**A survey of minimum direct gaps in crystals that contain silver**

For 14 crystals that contain silver, the minimum direct gaps were calculated with PBEsol+D3, using GPAW. The results are collected in the table that follows. The crystal structures used here had previously been relaxed with r2SCAN. Mean atomic masses follow from the chemical formulas and are therefore not computed quantities.

| crystal | structure | mean atomic mass (u) | minimum direct gap (eV) |
|---|---|---|---|
| CsAgO | I4/mmm | 85.59 | 1.4 |
| GaAgSe2 | I-42d | 83.88 | 0.3 |
| Ag2S | Pn-3m | 82.60 | 1.6 |
| AgSbS2 | C2/c | 73.44 | 1.4 |
| GaAgSeS | I2_12_12_1 | 72.16 | 0.7 |
| Cs2AgSbCl6 | Fm-3m | 70.81 | 2.3 |
| RbAgO | I4/mmm | 69.78 | 1.5 |
| Rb2LaAgCl6 | Fm-3m | 63.04 | 3.6 |
| AlAgSeS | I2_12_12_1 | 61.47 | 1.5 |
| AgGaS2 | P3m1 | 60.43 | 1.1 |
| KAgO | I4/mmm | 54.32 | 1.6 |
| GaAgO2 | P3m1 | 52.40 | 1.3 |
| GaAgO2 | R-3m | 52.40 | 1.8 |
| NaAgO | I4/mmm | 48.95 | 1.4 |

Within this set, mean atomic mass and minimum direct gap vary without an evident link. The minimum direct gap shows no uniform trend in the series NaAgO 1.4 eV, KAgO 1.6 eV, RbAgO 1.5 eV, CsAgO 1.4 eV, even though only one element descends through its group. GaAgSeS and Cs2AgSbCl6 have nearly the same mean atomic mass, 72.16 u and 70.81 u, but clearly different minimum direct gaps: 0.7 eV and 2.3 eV.